The table below lists the onset of strong absorption, volume per atom and refractive index at 193 nm of 14 crystals that contain fluorine, all calculated with HSE06 in VASP 6.6.1.

| crystal | onset of absorption above 10 per μm (eV) | volume per atom (Å³) | refractive index at 193 nm |
|---|---|---|---|
| VTlF8 (Amm2) | 4.8 | 13.649 | 1.83 |
| CaHF (P-43m) | 5.1 | 13.569 | 1.95 |
| CaHF (P4_222) | 5.1 | 13.531 | 1.95 |
| Ca4H7F (P-43m) | 5.1 | 13.373 | 1.71 |
| TlSbF8 (Amm2) | 5.5 | 14.042 | 1.66 |
| CaHF (P4/nmm) | 5.5 | 13.568 | 1.99 |
| NbTlF8 (Amm2) | 5.7 | 13.966 | 1.87 |
| CaHF (half-Heusler) | 6.6 | 13.519 | 2.19 |
| NaCdF3 (cubic perovskite) | 6.7 | 16.942 | 1.61 |
| Ca4H3F5 (P-43m) | 6.8 | 13.567 | 1.95 |
| KCdF3 (cubic perovskite) | 7.1 | 17.365 | 1.56 |
| RbCdF3 (cubic perovskite) | 7.3 | 17.707 | 1.60 |
| CsCdF3 (cubic perovskite) | 7.4 | 18.433 | 1.71 |
| CaF2 (fluorite) | 10.2 | 13.691 | 1.49 |

In most cases, the crystal with the higher refractive index at 193 nm has the smaller volume per atom. A counterexample is found in CsCdF3 and CaF2: 1.71 against 1.49 in refractive index at 193 nm, so CsCdF3 has the higher refractive index at 193 nm, but 18.433 Å³ against 13.691 Å³ in volume per atom, so its volume per atom is larger. A second exception is CaHF (P-43m) compared with Ca4H7F: the refractive index at 193 nm of CaHF (P-43m) is higher (1.95 against 1.71), yet its volume per atom is larger (13.569 Å³ against 13.373 Å³). Of the crystals in the table, CsCdF3 has the largest volume per atom, 18.433 Å³, and Ca4H7F has the smallest, 13.373 Å³. The 4 crystals that contain cadmium have a mean volume per atom of 17.612 Å³, the others one of 13.648 Å³. A clean trend appears in NaCdF3 16.942 Å³, KCdF3 17.365 Å³, RbCdF3 17.707 Å³, CsCdF3 18.433 Å³: with each step down the group, the volume per atom rises.